### Ionisation energy, minimum direct gap and electron affinity for a set of films that contain aluminium

Here we compare 12 films that contain aluminium. For each one the table gives the ionisation energy, minimum direct gap and electron affinity. The values come from rSCAN calculations in VASP 6.6.1. All structures are first relaxed with PBEsol. Only then do we compute the values.

| crystal | crystal structure | film | ionisation energy (eV) | minimum direct gap (eV) | electron affinity (eV) |
|---|---|---|---|---|---|
| Al2O3(0001) | R-3c | 8.7 Å | 7.0 | 5.615 | 1.43 |
| LiAlO2(11-20) | R-3m | 7.0 Å | 6.0 | 3.850 | 2.13 |
| AlN(10-10) | wurtzite | 5.4 Å | 6.0 | 3.083 | 3.01 |
| AlInP2(11-20) | P3m1 | 8.0 Å | 5.9 | 2.182 | 3.84 |
| AlAgSe2(110) | I-42d | 10.4 Å | 6.1 | 2.123 | 4.02 |
| Al2PN(11-20) | P3m1 | 5.2 Å | 5.6 | 1.993 | 3.82 |
| Al5As2P3(100) | Imm2 | 7.9 Å | 5.9 | 1.647 | 4.33 |
| Al4GaAs5(100) | Imm2 | 8.0 Å | 5.6 | 1.430 | 4.19 |
| Al2AsP(100) | Pmn2_1 | 9.9 Å | 5.9 | 1.171 | 4.68 |
| GaAlSb2(11-20) | R3m | 13.0 Å | 4.9 | 1.101 | 4.14 |
| AlGaSbAs(11-20) | R3m | 6.3 Å | 5.2 | 0.408 | 4.94 |
| GaAlN2(11-20) | R-3m | 7.3 Å | 4.8 | 0.179 | 4.66 |

Crystals with a larger electron affinity mostly have a smaller minimum direct gap. An exception is Al5As2P3(100) against GaAlSb2(11-20). Its electron affinity is larger (4.33 eV against 4.14 eV), yet its minimum direct gap is larger (1.647 eV against 1.101 eV).